Crystals of space group Pnma that contain phosphorus: density and lattice parameter c

The values below are calculated, not measured. They give the density and lattice parameter c of 9 crystals of space group Pnma that contain phosphorus, from LDA runs in CP2K 2026.2.

| crystal | density (g/cm³) | c (Å) |
|---|---|---|
| CrP | 6.003 | 5.84 |
| MnP | 6.331 | 5.74 |
| CuPS | 4.216 | 5.16 |
| CoP | 6.867 | 5.44 |
| AlPO4 | 3.509 | 4.55 |
| InPO4 | 4.788 | 4.77 |
| Co2P | 8.244 | 6.48 |
| FeP | 6.704 | 5.67 |
| GaPO4 | 4.418 | 4.62 |

The density ranges from 3.509 g/cm³ for AlPO4 to 8.244 g/cm³ for Co2P. The table shows a trend. When the density is higher, the lattice parameter c is mostly larger too. CrP and CoP are a counterexample. With 6.867 g/cm³ against 6.003 g/cm³, CoP has the higher density. But its lattice parameter c is smaller: 5.44 Å, against 5.84 Å for CrP. Of the crystals here, 3 contain oxygen. For them the mean density is 4.238 g/cm³, against 6.394 g/cm³ for the others. The density increases steadily along AlPO4 3.509 g/cm³, GaPO4 4.418 g/cm³, InPO4 4.788 g/cm³. Here one element goes down a group of the periodic table.